I ran PBEsol calculations in the unnamed plane-wave code for 12 point defects in crystals that contain silicon, and the table collects the resulting change in volume per atom and distance to the site's neighbours.

\begin{tabular}{lrrrr}
\hline
crystal & crystal structure & defect & change in volume (\%) & mean distance to neighbours (Å) \\
\hline
Ti2SiGeO8 & Immm & Ta-doped, cell of 36 atoms & 1.3 & 1.9685 \\
SiS2 & I-42d & Ga-doped, cell of 24 atoms & -0.6 & 2.2761 \\
AlCo2Si2 & P-3m1 & Zn-doped, cell of 45 atoms & 0.0 & 2.3783 \\
Si5Pb3 & Pmm2 & P-doped, cell of 32 atoms & 0.4 & 2.4785 \\
CoSi2 & fluorite & Ti-doped, cell of 24 atoms & 3.4 & 2.5233 \\
Si9Ge5 & R3m & Sn-doped, cell of 42 atoms & 1.1 & 2.5482 \\
SmMn2Si2 & I4/mmm & Sb-doped, cell of 25 atoms & 2.7 & 2.5529 \\
TiTa2Si2 & P4/mbm & Ge-doped, cell of 30 atoms & 0.5 & 2.6178 \\
ZrTi3Mo4Si8 & C2 & Fe-doped, cell of 32 atoms & -1.3 & 2.6997 \\
Ir4SiGe3 & R3 & Ni-doped, cell of 32 atoms & -0.1 & 2.7883 \\
TiNb2MoSi8 & C222 & 6.25\% Bi & 4.1 & 2.9314 \\
Y5Si3 & P6\_3/mcm & As-doped, cell of 32 atoms & -0.3 & 3.1822 \\
\hline
\end{tabular}

At the top end of the change in volume per atom column sits TiNb2MoSi8 with 6.25% Bi with 4.1 %. At the bottom end sits Fe-doped ZrTi3Mo4Si8 with -1.3 %. I could not see any consistent connection between the distances to the site's neighbours and the changes in volume per atom in this set.